Quantum ESPRESSO calculations with PBEsol gave the maximum gap near the Fermi level, distance to the site's neighbours and change in volume per atom of the 10 zinc-doped crystals that contain phosphorus in the table.

| crystal | crystal structure | defect | max. gap near the Fermi level (eV) | mean distance to neighbours (Å) | change in volume (%) |
|---|---|---|---|---|---|
| CaCd2P2 | P-3m1 | Zn-doped, cell of 30 atoms | 0.859 | 2.7660 | -1.166 |
| AlBP2 | P-4m2 | Zn-doped, cell of 32 atoms | 0.352 | 2.2930 | -0.884 |
| Ga3InP4 | P-43m | Zn-doped, cell of 32 atoms | 1.186 | 2.3523 | -0.412 |
| AlGa2In2P5 | R3m | Zn-doped, cell of 30 atoms | 0.803 | 2.3722 | -0.398 |
| AlInAsP | Pmm2 | Zn-doped, cell of 24 atoms | 0.698 | 2.3902 | -0.358 |
| GaIn2P3 | P3m1 | Zn-doped, cell of 36 atoms | 0.508 | 2.4057 | -0.349 |
| AlGa2As2P | I-4m2 | Zn-doped, cell of 30 atoms | 1.184 | 2.4162 | -0.284 |
| GaBAsP | R3m | Zn-doped, −1.2% biaxial strain in the (0001) plane, cell of 28 atoms | 0.348 | 2.2870 | 0.372 |
| AlBPN | P3m1 | Zn-doped, cell of 36 atoms | 0.759 | 1.9737 | 2.478 |
| Al2BAsP2 | I-4m2 | Zn-doped, cell of 30 atoms | 1.122 | 2.4406 | 2.724 |

The largest change in volume per atom belongs to Zn-doped Al2BAsP2, at 2.724 %, and the smallest change in volume per atom to Zn-doped CaCd2P2, at -1.166 %. Here the distance to the site's neighbours gives no clear indication of the change in volume per atom.

With almost equal distances to the site's neighbours, 2.4162 Å for Zn-doped AlGa2As2P and 2.4406 Å for Zn-doped Al2BAsP2, the two crystals still differ clearly in change in volume per atom: -0.284 % against 2.724 %. Crystals that contain boron (4 in the table) average 1.173 % in change in volume per atom, while the others average -0.494 %.